**Results for crystals of space group P-43m: bulk modulus and lattice parameter a**

The table below lists the bulk modulus and lattice parameter a of 9 crystals of space group P-43m, calculated with r2SCAN+D3(BJ) in VASP.

| crystal | bulk modulus (GPa) | a (Å) |
|---|---|---|
| SnI4 | 5.25 | 6.155 |
| Al4Sb3As | 61.98 | 6.028 |
| Al4Sb3P | 64.55 | 5.973 |
| Al4SbAs3 | 72.16 | 5.779 |
| SnBr4 | 5.95 | 5.669 |
| SnCl4 | 7.36 | 5.311 |
| AlIn3N4 | 158.62 | 4.822 |
| Al4PN3 | 166.95 | 4.634 |
| Ga3AlN4 | 207.86 | 4.459 |

The highest bulk modulus in the table was found for Ga3AlN4, at 207.86 GPa. The lowest bulk modulus was that of SnI4, at 5.25 GPa. The bulk modulus and the lattice parameter a mostly moved in opposite directions: where the bulk modulus was higher, the lattice parameter a was usually smaller. The trend did not hold for Al4Sb3As and SnBr4: Al4Sb3As had the higher bulk modulus (61.98 GPa, against 5.95 GPa for SnBr4), but its lattice parameter a, 6.028 Å, was larger than that of SnBr4, 5.669 Å. Replacing one element by heavier members of its group gave the series SnCl4 7.36 GPa, SnBr4 5.95 GPa, SnI4 5.25 GPa. The bulk modulus decreased at each step. We split the table into the 3 crystals that contain nitrogen and the rest. Their mean bulk moduli were 177.81 GPa and 36.21 GPa.